**Table of bulk modulus and Debye temperature for crystals that contain tellurium**

The table lists the calculated bulk modulus and Debye temperature of 10 crystals that contain tellurium. All values were obtained with HISS in the unnamed plane-wave code.

```
crystal             bulk modulus (GPa)  elastic Debye temperature (K)
NaZn2AlTe4 (I-42m)                41.0                          190.2
Mg2GaAgTe4 (I-42m)                42.2                          192.3
ZnCd3Te4 (P3m1)                   44.2                          180.8
Zn2AlAgTe4 (I-42m)                50.3                          219.9
GaInAg2TeSe3 (P1)                 51.6                          196.0
Zn2AlAuTe4 (I-42m)                55.0                          218.7
Ga2CuAgTe2SeS (P1)                56.1                          239.0
Ga2CuAgTe2S2 (C2)                 58.2                          249.2
Zn3In3As2PTe3 (Cm)                59.4                          257.6
Zn3In3AsP2Te3 (Cm)                61.2                          265.5
```

Of all entries, Zn3In3AsP2Te3 has the highest bulk modulus (61.2 GPa) and NaZn2AlTe4 the lowest bulk modulus (41.0 GPa). Across the table, the Debye temperature mostly increases with the bulk modulus. Compared with NaZn2AlTe4, ZnCd3Te4 has a higher bulk modulus (44.2 GPa against 41.0 GPa) but a Debye temperature that is lower (180.8 K against 190.2 K). This pair runs against the tendency.